## Comparing Young's modulus, elastic constant C13 and bulk modulus across crystals of space group R3m

The table lists the Young's modulus, elastic constant C13 and bulk modulus of 13 crystals of space group R3m. We calculate all values with SevenNet-l3i5 in SevenNet 0.13.0.

| crystal | Young's modulus (GPa) | C13 (GPa) | bulk modulus (GPa) |
|---|---|---|---|
| CoNi2Cu2 | 174 | 136 | 203.2 |
| TaVSiC | 171 | 180 | 190.2 |
| Mg2ZnCdO4 | 173 | 96 | 150.2 |
| ScInCdO4 | 102 | 87 | 131.6 |
| Zn2In2CdO6 | 100 | 83 | 125.8 |
| RuBiO3 | 75 | 93 | 108.9 |
| Al3Ga2Sb2P3 | 81 | 38 | 62.9 |
| Zn5Cd2SeS6 | 59 | 41 | 62.2 |
| GaInSbP | 63 | 25 | 44.2 |
| KGdSeO | 58 | 18 | 44.1 |
| In4SbAs2P | 52 | 27 | 43.9 |
| Zn4CdTe4Se | 46 | 26 | 42.9 |
| Ga6InSb5P2 | 51 | 26 | 42.8 |

Crystals with a higher bulk modulus tend to have a higher elastic constant C13 as well. Compared with Ga6InSb5P2, KGdSeO goes against the trend. It has a higher bulk modulus, 44.1 GPa instead of 42.8 GPa, and still its elastic constant C13 of 18 GPa is lower than the 26 GPa of Ga6InSb5P2.

Likewise, GaInSbP does not follow the tendency when we compare it with In4SbAs2P. Its bulk modulus is higher, 44.2 GPa against 43.9 GPa, but its elastic constant C13 is lower, 25 GPa against 27 GPa. At 180 GPa, the elastic constant C13 of TaVSiC is the highest elastic constant C13 in the table. The lowest elastic constant C13 belongs to KGdSeO, with 18 GPa. Taking the 4 crystals that contain phosphorus as one group, we obtain a mean elastic constant C13 of 29 GPa. The other crystals give 84 GPa.